# Calculated density, density of states near the Fermi level and mean nearest-neighbour distance: crystals of space group P3m1

The table below collects the density, density of states near the Fermi level and mean nearest-neighbour distance for 12 crystals of space group P3m1, computed with r2SCAN+SOC in the unnamed code. As for the mean atomic mass, that's read straight off the formula rather than computed.

<table>
<tr><th>crystal</th><th>density (g/cm³)</th><th>DOS within 0.2 eV of the Fermi level (states/eV per atom)</th><th>mean nearest-neighbour distance (Å)</th><th>mean atomic mass (u)</th></tr>
<tr><td>Ti3VAl2N2</td><td>4.54</td><td>0.53</td><td>2.232</td><td>35</td></tr>
<tr><td>Ti3NbAl2N2</td><td>4.96</td><td>0.44</td><td>2.274</td><td>40</td></tr>
<tr><td>Ti3Al2RuN2</td><td>5.18</td><td>0.61</td><td>2.242</td><td>41</td></tr>
<tr><td>WSi2C3</td><td>6.83</td><td>0.24</td><td>1.909</td><td>46</td></tr>
<tr><td>Ti3TaAl2N2</td><td>6.37</td><td>0.41</td><td>2.273</td><td>51</td></tr>
<tr><td>V3WSi2C2</td><td>7.44</td><td>0.56</td><td>2.173</td><td>52</td></tr>
<tr><td>V3Ga2WC2</td><td>8.55</td><td>0.53</td><td>2.194</td><td>63</td></tr>
<tr><td>AlInSbN</td><td>5.34</td><td>0.16</td><td>2.157</td><td>69</td></tr>
<tr><td>HfWN2</td><td>12.37</td><td>0.21</td><td>2.005</td><td>98</td></tr>
<tr><td>CuAuPdSn2</td><td>10.68</td><td>0.31</td><td>2.679</td><td>121</td></tr>
<tr><td>AlGaBi2</td><td>6.61</td><td>0.06</td><td>2.755</td><td>129</td></tr>
<tr><td>Ge2Pb3C</td><td>7.89</td><td>0.19</td><td>2.521</td><td>130</td></tr>
</table>

Of all the crystals here, Ti3Al2RuN2 gives the highest density of states near the Fermi level, 0.61 states/eV per atom, and AlGaBi2 the lowest density of states near the Fermi level, 0.06 states/eV per atom. As a rough rule in this table, a higher mean atomic mass goes along with a lower density of states near the Fermi level, with some exceptions. One exception is V3WSi2C2 against Ti3NbAl2N2: V3WSi2C2 has the higher mean atomic mass (52 u against 40 u), yet its density of states near the Fermi level is higher, 0.56 states/eV per atom against 0.44 states/eV per atom. A further pair goes against the trend. Comparing V3Ga2WC2 with WSi2C3, the mean atomic mass is 63 u against 46 u, so V3Ga2WC2 has the higher mean atomic mass, while its density of states near the Fermi level comes out higher: 0.53 states/eV per atom against 0.24 states/eV per atom. Here is a group trend. Moving one element down its column of the periodic table, the density of states near the Fermi level drops each time: Ti3VAl2N2 0.53 states/eV per atom, Ti3NbAl2N2 0.44 states/eV per atom, Ti3TaAl2N2 0.41 states/eV per atom.

Here the calculations say nothing about whether each crystal can be made. Some of them exist only on paper.